Calculated minimum direct gaps for crystals that contain strontium

The table contains 13 crystals that contain strontium together with their minimum direct gaps, which were calculated with PBEsol in VASP. All crystals had first been relaxed with PBE, and these structures were then used for the calculations. The mean atomic mass followed from the formula and was therefore not one of the calculated results.

\begin{tabular}{lrr}
\hline
crystal & minimum direct gap (eV) & mean atomic mass (u) \\
\hline
SrHfO2F2 (R3m) & 4.52 & 56.02 \\
SrCaHf2O6 (I-42m) & 4.10 & 58.07 \\
NaSrP (P-62m) & 1.15 & 47.19 \\
SrSn2PbO6 (Pmm2) & 1.68 & 62.82 \\
KSrHfBiO6 (F-43m) & 1.24 & 61.02 \\
BaSrZr2O6 (Pmm2) & 3.45 & 50.34 \\
SrCaTi2O6 (I-42m) & 2.12 & 31.94 \\
Sr4Bi2O (I4/mmm) & 0.86 & 112.06 \\
SrSnO3 (Imma) & 1.62 & 50.87 \\
SrLi2Nb2O7 (I4/mmm) & 1.97 & 33.28 \\
Sr3BAsO3 (P6\_3/mmc) & 1.98 & 49.57 \\
Sr2SnS4 (Ama2) & 2.38 & 60.31 \\
SrSnO3 (I4/mcm) & 1.50 & 50.87 \\
\hline
\end{tabular}

Of all the crystals in the table, SrHfO2F2 had the largest minimum direct gap (4.52 eV), and Sr4Bi2O had the smallest minimum direct gap (0.86 eV). Within this set of crystals, mean atomic mass and minimum direct gap showed no clear connection.